# Computed minimum direct gap, effective hole mass and effective electron mass of selected crystals of four elements

In the table, calculated values of the minimum direct gap, effective hole mass and effective electron mass are given for 12 crystals of four elements. The calculations were performed with CP2K at the PBE level. The geometries used were obtained from a preceding relaxation with PBEsol.

| crystal | structure | minimum direct gap (eV) | hole mass (mₑ) | electron mass (mₑ) |
|---|---|---|---|---|
| Mg2CrMoO8 | Amm2 | 2.6 | 2.5 | 3.40 |
| MgCdW2O8 | P2 | 3.2 | 2.2 | 2.56 |
| RbY2CuS4 | Cmcm | 1.0 | 0.7 | 0.71 |
| KLiTa2O6 | R32 | 2.6 | 2.2 | 0.50 |
| KY2AgO4 | C2/m | 2.6 | 1.7 | 0.45 |
| Ba3Hf2SnO9 | P4/mmm | 2.9 | 1.2 | 0.43 |
| Hf2SiGeO8 | Pmmm | 1.6 | 2.3 | 0.34 |
| CdSiH2O4 | Pm | 2.6 | 1.3 | 0.33 |
| Y2ScGaN4 | R3m | 1.4 | 0.6 | 0.30 |
| AlGaIn2O6 | P-6m2 | 2.2 | 1.8 | 0.24 |
| Sr2Li2TeC | Pmn2_1 | 0.7 | 0.4 | 0.22 |
| AlGa4In2P7 | Imm2 | 1.4 | 0.2 | 0.18 |

A tendency is observed for the effective electron mass to be larger where the effective hole mass is larger. Not every pair fits. For Hf2SiGeO8 the effective hole mass is 2.3 mₑ and the effective electron mass is 0.34 mₑ. For RbY2CuS4 they are 0.7 mₑ and 0.71 mₑ. The effective electron mass of Hf2SiGeO8 is smaller, although its effective hole mass is larger.

An exception is likewise recorded for AlGaIn2O6 relative to Ba3Hf2SnO9. The larger effective hole mass belongs to AlGaIn2O6, at 1.8 mₑ against 1.2 mₑ, yet an effective electron mass of 0.24 mₑ is obtained for AlGaIn2O6, which is smaller than the 0.43 mₑ of Ba3Hf2SnO9. Among the crystals listed, the effective electron mass is largest for Mg2CrMoO8, at 3.40 mₑ, and smallest for AlGa4In2P7, at 0.18 mₑ.